The following 6 point defects in crystals that contain selenium were calculated with PBEsol in the unnamed plane-wave code, and the table gives their change in volume per atom and distance to the site's neighbours.

```
crystal   crystal structure                      defect  change in volume (%)  mean distance to neighbours (Å)
InCuSe2               I-42d                      10% Be                -0.133                             2.27
Cd3TeSe2             Cmc2_1  Sb-doped, cell of 36 atoms                 0.920                             2.74
Pb3SeS2                 P-1  Br-doped, cell of 36 atoms                 1.220                             3.18
HgSe            zinc blende  Cl-doped, cell of 32 atoms                 1.281                             2.90
Hg4TeSe3               P3m1  Bi-doped, cell of 32 atoms                 1.980                             2.96
Zn2TeSe                  P2  Br-doped, cell of 24 atoms                 2.482                             2.99
```

In this table the distance to the site's neighbours is largest for Br-doped Pb3SeS2 and smallest for InCuSe2 with 10% Be, with values of 3.18 Å and 2.27 Å. A larger change in volume per atom mostly goes with a larger distance to the site's neighbours in this set. The tendency does not hold for Bi-doped Hg4TeSe3 compared with Br-doped Pb3SeS2. With a larger change in volume per atom (1.980 %, against 1.220 % for Br-doped Pb3SeS2), Bi-doped Hg4TeSe3 has a smaller distance to the site's neighbours, 2.96 Å against 3.18 Å.